# Crystals with the spinel structure: band gap, density and lattice parameter a

Here are the band gap, density and lattice parameter a of 14 crystals with the spinel structure, as obtained from LDA calculations with SIESTA 5.4.2. The mean atomic mass is given by the composition, so it does not come out of the calculations.

| crystal | band gap (eV) | density (g/cm³) | a (Å) | mean atomic mass (u) |
|---|---|---|---|---|
| CuRh2S4 | 0.000 | 5.795 | 9.70 | 56.80 |
| Ga2CdO4 | 1.844 | 6.669 | 8.57 | 45.12 |
| Co2CuS4 | 0.000 | 5.133 | 9.29 | 44.24 |
| CuRh2Se4 | 0.000 | 7.216 | 10.25 | 83.61 |
| MgAl2O4 | 5.485 | 3.629 | 8.05 | 20.32 |
| MgIn2Se4 | 0.797 | 5.309 | 11.25 | 81.40 |
| Al2CdS4 | 2.456 | 3.689 | 10.20 | 42.09 |
| MgGa2O4 | 3.380 | 5.251 | 8.32 | 32.54 |
| Al2CdSe4 | 1.525 | 5.127 | 10.77 | 68.89 |
| ZnNi2O4 | 0.000 | 6.224 | 8.08 | 35.25 |
| NiRh2S4 | 0.000 | 5.991 | 9.55 | 56.11 |
| CuRh2Te4 | 0.000 | 7.925 | 10.93 | 111.40 |
| LiCu2F4 | 0.000 | 4.602 | 8.46 | 30.00 |
| ZnAl2O4 | 4.384 | 4.718 | 8.02 | 26.19 |

There is a tendency for the mean atomic mass to be higher where the density is higher. ZnNi2O4 and Al2CdSe4 go against this: the density of ZnNi2O4 is higher (6.224 g/cm³ against 5.127 g/cm³), yet its mean atomic mass is lower (35.25 u against 68.89 u). Although the atoms in Al2CdSe4 are heavier, Al2CdSe4 has the lower density because they take up more room, 22.32 Å³ per atom compared with 9.41 Å³ for ZnNi2O4. Since density is mean atomic mass over volume per atom, that accounts for it fully. Ga2CdO4 and MgIn2Se4 are another exception: Ga2CdO4 has the higher density (6.669 g/cm³ against 5.309 g/cm³), yet its mean atomic mass is lower, at 45.12 u compared with 81.40 u for MgIn2Se4. Comparing MgIn2Se4 with Ga2CdO4, the mean atomic mass favours MgIn2Se4, yet Ga2CdO4 is denser. The atoms of MgIn2Se4 occupy 25.46 Å³ each, against 11.24 Å³ in Ga2CdO4, and since density is mass per atom over volume per atom, this accounts for the result. Of all entries, CuRh2Te4 has the highest density (7.925 g/cm³), while the density of MgAl2O4 is lowest (3.629 g/cm³). A close match in density does not mean a close mean atomic mass. MgIn2Se4 and MgGa2O4 have 5.309 g/cm³ and 5.251 g/cm³, but 81.40 u and 32.54 u. The series CuRh2S4 5.795 g/cm³, CuRh2Se4 7.216 g/cm³, CuRh2Te4 7.925 g/cm³ changes one element down a group, and the density increases at every step.